# Computed change in volume per atom and distance to the site's neighbours for a set of point defects in crystals that contain silicon

The following table collects change in volume per atom and distance to the site's neighbours for 7 point defects in crystals that contain silicon. These are calculated values, obtained with PBE using the unnamed code.

| crystal | crystal structure | defect | change in volume (%) | mean distance to neighbours (Å) |
|---|---|---|---|---|
| Si5GeN8 | Pm | C-doped, cell of 28 atoms | 1.3 | 1.8311 |
| SiGe6 | C2/m | 16.7% Ga | 0.3 | 2.4626 |
| CoNi3Si4 | R3 | 25% Al | 1.6 | 2.5924 |
| TiSi | Pnma | 12.5% Ta | 0.3 | 2.6493 |
| CoPtSi2 | Pmc2_1 | 6.25% In | 2.1 | 2.6577 |
| Co4SiGe3 | R3 | Sb-doped, cell of 32 atoms | 2.8 | 2.7320 |
| TiSi2 | Fddd | 25% Sb, +2.4% biaxial strain in the (001) plane | 5.4 | 2.7650 |

- There is a tendency in the table for the change in volume per atom to be larger where the distance to the site's neighbours is larger.
- An exception is TiSi with 12.5% Ta. Its distance to the site's neighbours (2.6493 Å) is larger than that of C-doped Si5GeN8 (1.8311 Å), while its change in volume per atom (0.3 %) is smaller than that of C-doped Si5GeN8 (1.3 %).
- Sb-doped Co4SiGe3 and TiSi2 with 25% Sb have nearly the same distance to the site's neighbours (2.7320 Å and 2.7650 Å), but clearly different changes in volume per atom: 2.8 % and 5.4 %.